### Mean nearest-neighbour distance, energy above the bulk and effective electron mass for single layers

We calculated the mean nearest-neighbour distance, energy above the bulk and effective electron mass for 16 single layers with r2SCAN+D3(BJ) in VASP 6.6.1, and the results are listed below.

| crystal | mean nearest-neighbour distance (Å) | energy above the bulk (J/m²) | electron mass (mₑ) |
|---|---|---|---|
| WS2 | 2.407 | 0.46 | 0.30 |
| Cd3Br4Cl2 | 2.713 | 0.19 | 0.41 |
| MoS2 | 2.402 | 0.44 | 0.43 |
| WMo3S8 | 2.401 | 0.44 | 0.41 |
| SiP2 | 2.240 | 0.33 | 0.26 |
| InSiTe3 | 2.569 | 0.28 | 0.35 |
| MgZnI4 | 2.869 | 0.20 | 0.39 |
| TiPt2Se4S2 | 2.437 | 0.41 | 0.87 |
| HfSeS | 2.576 | 0.32 | 0.36 |
| W2TeS3 | 2.455 | 0.46 | 0.43 |
| Sb2Te3 | 3.026 | 0.33 | 0.11 |
| BiSbS2I2 | 2.736 | 0.38 | 0.31 |
| Sn4TeSe4S3 | 2.656 | 0.28 | 0.32 |
| WMoTeSe3 | 2.560 | 0.44 | 0.47 |
| HgI2 | 2.829 | 0.20 | 0.46 |
| HfPtSe2S2 | 2.470 | 0.38 | 0.40 |

The mean nearest-neighbour distance runs from 2.240 Å for SiP2 up to 3.026 Å for Sb2Te3. The energy above the bulk and the mean nearest-neighbour distance tend to move in opposite directions: where the energy above the bulk is higher, the mean nearest-neighbour distance is mostly smaller. Here is one case that does not fit: the energy above the bulk is 0.44 J/m² for WMoTeSe3 and 0.33 J/m² for SiP2, while the mean nearest-neighbour distance is 2.560 Å for WMoTeSe3 and 2.240 Å for SiP2, so WMoTeSe3 has the larger mean nearest-neighbour distance of the two.